We computed the mean nearest-neighbour distance, density of states near the Fermi level and formation energy of 10 crystals of space group C2/m with r2SCAN in VASP 6.6.1. The values are listed below.

| crystal | mean nearest-neighbour distance (Å) | DOS within 0.2 eV of the Fermi level (states/eV per atom) | formation energy (eV/atom) |
|---|---|---|---|
| CaTaPd4P4 | 2.38 | 0.222 | −0.586 |
| Hf2TaWC4 | 2.24 | 0.302 | −0.785 |
| HfTi2MoC4 | 2.18 | 0.319 | −0.821 |
| Ti5CN4 | 2.11 | 0.348 | −1.815 |
| SiGePb2 | 2.55 | 0.351 | 0.279 |
| Zr2HfTiN4 | 2.22 | 0.365 | −1.966 |
| HfNb2MoC4 | 2.21 | 0.410 | −0.630 |
| Zr2W3Si4 | 2.61 | 0.517 | −0.001 |
| Nb5Ag3 | 2.63 | 0.802 | 0.327 |
| Ag3Mo5 | 2.60 | 0.811 | 0.553 |

At the two ends of the range in formation energy are Ag3Mo5, with 0.553 eV/atom, and Zr2HfTiN4, with −1.966 eV/atom. In most cases, a higher formation energy goes together with a larger mean nearest-neighbour distance.

HfTi2MoC4 is an exception to this trend: its formation energy is higher than that of Zr2HfTiN4 (−0.821 eV/atom against −1.966 eV/atom), yet its mean nearest-neighbour distance is smaller (2.18 Å against 2.22 Å). For the 3 crystals that contain titanium, the mean formation energy comes to −1.534 eV/atom. The other crystals give a mean of −0.120 eV/atom.